# Crystals of four elements and their calculated Young's modulus and bulk modulus

The table below lists the Young's modulus and bulk modulus of 11 crystals of four elements, all of which were calculated with MACE-MPA-0 in MACE 0.3.16.

| crystal | structure | Young's modulus (GPa) | bulk modulus (GPa) |
|---|---|---|---|
| Mg3Cd3Se5S | P31m | 41.6 | 43.7 |
| Cu6Ag6Sn3Sb | Pmm2 | 50.9 | 77.5 |
| OsMoTe2Se2 | P2/m | 107.5 | 92.2 |
| Mg2SiSnN4 | P2_1 | 184.8 | 136.8 |
| Hf4ZnPbC2 | P-6m2 | 190.4 | 128.8 |
| NiRuSiGe | P1 | 194.5 | 171.8 |
| BaSn2PbO6 | Fm-3m | 197.0 | 127.1 |
| YTaGe2O8 | I-4m2 | 199.7 | 185.8 |
| Al4CoPtRu2 | Cmmm | 272.6 | 199.8 |
| YSc3InN5 | Imm2 | 305.5 | 178.4 |
| WMoSi2Ge2 | P4/mmm | 367.1 | 201.9 |

The Young's modulus ranges from 41.6 GPa for Mg3Cd3Se5S up to 367.1 GPa for WMoSi2Ge2. In most cases, the crystals whose bulk modulus is higher are also those whose Young's modulus is higher. This tendency does not hold everywhere. Mg2SiSnN4 has a higher bulk modulus than BaSn2PbO6 (136.8 GPa against 127.1 GPa), yet its Young's modulus of 184.8 GPa is lower than the 197.0 GPa of BaSn2PbO6.